Elastic constant C44, Debye temperature, estimated Vickers hardness and longitudinal speed of sound computed for crystals with the zinc-blende structure

Here are 10 crystals with the zinc-blende structure. For each I give the elastic constant C44, Debye temperature, estimated Vickers hardness and longitudinal speed of sound as I calculated them at the optB88-vdW level with CP2K 2026.2.

| crystal | C44 (GPa) | elastic Debye temperature (K) | estimated Vickers hardness (GPa) | longitudinal speed of sound (km/s) |
|---|---|---|---|---|
| AlSb | 38.08 | 288.7 | 5 | 4.67 |
| SiSn | 46.34 | 319.8 | 6 | 4.88 |
| GaAs | 47.77 | 313.7 | 6 | 4.68 |
| AlAs | 53.50 | 392.6 | 6 | 5.84 |
| GaP | 63.03 | 423.9 | 8 | 6.00 |
| AlP | 64.97 | 561.2 | 8 | 8.05 |
| SnC | 116.00 | 473.9 | 13 | 5.97 |
| GaN | 142.00 | 600.4 | 15 | 7.21 |
| AlN | 187.32 | 941.1 | 19 | 10.59 |
| SiC | 249.46 | 1171.7 | 30 | 12.18 |

The longitudinal speed of sound ranges from 4.67 km/s for AlSb up to 12.18 km/s for SiC. There is a loose tendency for crystals with a higher Debye temperature to have a higher longitudinal speed of sound too. One case that goes against this is SnC and GaP: SnC has the higher Debye temperature of the two (473.9 K against 423.9 K), yet its longitudinal speed of sound of 5.97 km/s is lower than the 6.00 km/s of GaP.